### Properties of cadmium-doped crystals that contain sulfur: change in volume per atom, distance to the site's neighbours and substitution energy

In the following table, 7 cadmium-doped crystals that contain sulfur are compared by their change in volume per atom, distance to the site's neighbours and substitution energy, as calculated with PBE in the unnamed plane-wave code.

```json
[
  {"crystal": "CuInS2", "crystal structure": "P6_3/mmc", "defect": "Cd-doped, cell of 32 atoms", "change in volume (%)": 2.1, "mean distance to neighbours (Å)": 2.33, "substitution energy (eV)": 0.521},
  {"crystal": "MgZn3Hg2S6", "crystal structure": "Cm", "defect": "Cd-doped, cell of 24 atoms", "change in volume (%)": 2.2, "mean distance to neighbours (Å)": 2.53, "substitution energy (eV)": 0.390},
  {"crystal": "Cr4AlCuS8", "crystal structure": "F-43m", "defect": "Cd-doped, cell of 28 atoms", "change in volume (%)": 2.3, "mean distance to neighbours (Å)": 2.62, "substitution energy (eV)": 1.627},
  {"crystal": "MnS", "crystal structure": "R-3m", "defect": "Cd-doped, cell of 28 atoms", "change in volume (%)": 2.0, "mean distance to neighbours (Å)": 2.67, "substitution energy (eV)": 0.364},
  {"crystal": "In2Te2S", "crystal structure": "Cm", "defect": "Cd-doped, cell of 30 atoms", "change in volume (%)": -0.8, "mean distance to neighbours (Å)": 2.77, "substitution energy (eV)": -0.026},
  {"crystal": "In2Ni3S2", "crystal structure": "R-3m", "defect": "Cd-doped, cell of 28 atoms", "change in volume (%)": -0.1, "mean distance to neighbours (Å)": 2.81, "substitution energy (eV)": 0.118},
  {"crystal": "NaLuS2", "crystal structure": "R-3m", "defect": "Cd-doped, cell of 28 atoms", "change in volume (%)": 0.4, "mean distance to neighbours (Å)": 2.90, "substitution energy (eV)": 2.727}
]
```

There is a general tendency for the change in volume per atom to be smaller when the distance to the site's neighbours is larger. Compared with Cd-doped CuInS2, Cd-doped Cr4AlCuS8 has a larger distance to the site's neighbours (2.62 Å versus 2.33 Å) but a larger change in volume per atom (2.3 % versus 2.1 %), contrary to the general pattern. Taken as a group, the 3 crystals that contain indium average 0.4 % in change in volume per atom. The others average 1.7 %. The largest change in volume per atom belongs to Cd-doped Cr4AlCuS8 (2.3 %), the smallest to Cd-doped In2Te2S (-0.8 %). All defects considered are neutral. Their energies are given for atoms exchanged with the pure elements.